Mean nearest-neighbour distance and density of crystals of space group Cmcm

Using MACE with MACE-MPA-0, the mean nearest-neighbour distance and density were calculated for 18 crystals of space group Cmcm. The table shows the results. One column is not a calculated result: the mean atomic mass, which is fixed by the formula.

```
crystal  mean nearest-neighbour distance (Å)  density (g/cm³)  mean atomic mass (u)
BaPb                                   3.440            6.716                   172
LiBi2                                  3.263            8.381                   142
La3Sn4                                 3.139            6.812                   127
GdNi                                   2.740            8.655                   108
Ti2Pd3                                 2.651            8.689                    83
CdIrO3                                 2.089            9.980                    71
PbZrO3                                 2.213            7.865                    69
SrPbO3                                 2.275            7.593                    69
CaSe4S                                 2.395            3.485                    65
CeNiSi2                                2.506            6.173                    64
Cu                                     2.467            8.350                    64
AlFeCo2                                2.462            7.126                    50
ZrSi2                                  2.580            4.884                    49
SrCoSO                                 2.239            4.556                    49
Y2TiO5                                 2.045            4.249                    38
Al2Ni                                  2.514            4.693                    38
Fe4O5                                  2.038            5.227                    34
NaNiF3                                 2.095            3.922                    28
```

In most cases, a crystal with a larger mean nearest-neighbour distance also has a higher mean atomic mass. Compare Al2Ni with CdIrO3. The mean nearest-neighbour distance of Al2Ni is larger (2.514 Å against 2.089 Å), while its mean atomic mass is lower (38 u against 71 u). Of all the crystals listed, BaPb has the largest mean nearest-neighbour distance (3.440 Å) and Fe4O5 the smallest (2.038 Å).